Computed lattice parameter a and maximum zone-centre phonon frequency without LO shift for crystals of space group I4_1/a

All values of lattice parameter a and maximum zone-centre phonon frequency without LO shift in the table refer to 8 crystals of space group I4_1/a and were computed with VASP at the PBEsol level.

| crystal | a (Å) | max. phonon at Γ, no LO shift (cm⁻¹) |
|---|---|---|
| SrMoO4 | 5.390 | 881 |
| BaMoS4 | 6.337 | 492 |
| BaMoSe4 | 6.571 | 353 |
| BaMoO4 | 5.576 | 886 |
| Li4AsH | 5.332 | 946 |
| KTcS4 | 6.191 | 507 |
| Li4HN | 4.811 | 902 |
| NaAlH4 | 4.928 | 1746 |

The lattice parameter a ranges from 4.811 Å for Li4HN to 6.571 Å for BaMoSe4. A lower maximum zone-centre phonon frequency without LO shift is mostly found in crystals whose lattice parameter a is larger. Not all pairs follow the trend. For BaMoO4, the lattice parameter a is larger than for SrMoO4 (5.576 Å against 5.390 Å), while the maximum zone-centre phonon frequency without LO shift of BaMoO4 (886 cm⁻¹) is higher than that of SrMoO4 (881 cm⁻¹).